**Band gap, mean nearest-neighbour distance and lattice parameter c for crystals of space group Cm**

Below you will find 6 crystals of space group Cm. Their band gap, mean nearest-neighbour distance and lattice parameter c were computed with SG4 in VASP 6.6.1.

| crystal | band gap (eV) | mean nearest-neighbour distance (Å) | c (Å) |
|---|---|---|---|
| ThZrTiO6 | 3.26 | 1.9956 | 7.1129 |
| CuAgSi4Sb6 | 0.00 | 2.5489 | 7.3687 |
| CuAgSi4As6 | 0.00 | 2.3518 | 6.8207 |
| CuAgSi4P6 | 0.00 | 2.2386 | 6.4935 |
| Zr2Hf2SeS7 | 0.21 | 2.5390 | 7.2095 |
| Al2AsN | 1.24 | 2.0372 | 5.6457 |

Crystals with a larger lattice parameter c tend to have a larger mean nearest-neighbour distance as well, though not in every case. The tendency does not hold for ThZrTiO6 and CuAgSi4P6. The lattice parameter c of ThZrTiO6 is 7.1129 Å and that of CuAgSi4P6 is 6.4935 Å, but the mean nearest-neighbour distance of ThZrTiO6 (1.9956 Å) is smaller than that of CuAgSi4P6 (2.2386 Å).

In the series CuAgSi4P6 6.4935 Å, CuAgSi4As6 6.8207 Å, CuAgSi4Sb6 7.3687 Å, only one element changes, moving down a group, and the lattice parameter c increases every time. Among these crystals, CuAgSi4Sb6 has the largest lattice parameter c (7.3687 Å) and Al2AsN the smallest (5.6457 Å).